### Point defects in crystals that contain zirconium: calculated maximum shift of a host atom and defect formation energy

This table reports calculated maximum shift of a host atom and defect formation energy for 9 point defects in crystals that contain zirconium. The calculations used SevenNet-0+D3(BJ) in SevenNet.

| crystal | crystal structure | defect | max. shift of a host atom (Å) | defect formation energy (eV) |
|---|---|---|---|---|
| Zr2Hf3Se7S3 | P3m1 | Zr vacancy (site 1 of 2), cell of 59 atoms | 1.02 | 5.4 |
| ZrHfS4 | P-3m1 | S interstitial, cell of 37 atoms | 1.00 | 1.0 |
| ZrS2 | CdI2 type | Zr interstitial, cell of 28 atoms | 0.40 | 1.7 |
| ZrHfO4 | P-4m2 | Hf interstitial, cell of 25 atoms | 0.33 | 3.9 |
| BaZrO3 | I4/mcm | Zr vacancy, cell of 29 atoms | 0.17 | 16.0 |
| Zr3HfSe6S2 | Pm | Se vacancy (site 1 of 6), cell of 23 atoms | 0.16 | 2.9 |
| Zr3TiO8 | Immm | O vacancy (site 2 of 3), cell of 35 atoms | 0.16 | 5.6 |
| Zr2Sn2Se3S5 | Cm | Se-on-Sn antisite (next to 4 S and 2 Se), cell of 24 atoms | 0.07 | 2.1 |
| Zr2SeS3 | P3m1 | Se-on-S antisite (site 1 of 3), cell of 24 atoms | 0.03 | 0.5 |

The defect formation energy of the Zr vacancy in BaZrO3, 16.0 eV, is the highest defect formation energy in the set. At the other end lies the Se-on-S antisite in Zr2SeS3, with 0.5 eV. No clear relation between maximum shift of a host atom and defect formation energy is apparent in this table. Averaged over the 6 crystals that contain sulfur, the defect formation energy is 2.3 eV. For the remaining crystals, the mean is 8.5 eV.